### Results of a calculation of transverse speed of sound, density and Young's modulus for crystals that contain gallium

The following table gives calculated values of transverse speed of sound, density and Young's modulus for 9 crystals that contain gallium. The calculations were carried out in MACE at the MACE-MPA-0 level.

```
crystal       structure  transverse speed of sound (km/s)  density (g/cm³)  Young's modulus (GPa)
Al3GaGeSb2Te         Cm                              2.35            4.315                     62
Al2Ga4SbPN4          Cm                              2.52            4.578                     76
Al3GaIn4P8         P3m1                              3.10            3.775                     94
Al3Ga2InP6         P31m                              3.55            3.313                    108
AlGaPN           Pmn2_1                              3.38            3.774                    111
Al5Ga3C2O8           P1                              3.94            3.491                    139
Sc2Ga3In3O12         R3                              3.35            5.946                    175
GaFe3N            Pm-3m                              3.02            7.863                    189
Ta12GaGe3          Fm-3                              2.29           15.350                    210
```

Within the table, Ta12GaGe3 has the highest density, at 15.350 g/cm³, while Al3Ga2InP6 has the lowest, at 3.313 g/cm³. On the whole, the transverse speed of sound is lower where the density is higher, even if not every pair of crystals follows this pattern. Not all crystals follow the trend, as Sc2Ga3In3O12 and Al3GaGeSb2Te show. The density is higher for Sc2Ga3In3O12 (5.946 g/cm³ versus 4.315 g/cm³), but the transverse speed of sound of Sc2Ga3In3O12, 3.35 km/s, is higher than that of Al3GaGeSb2Te, 2.35 km/s.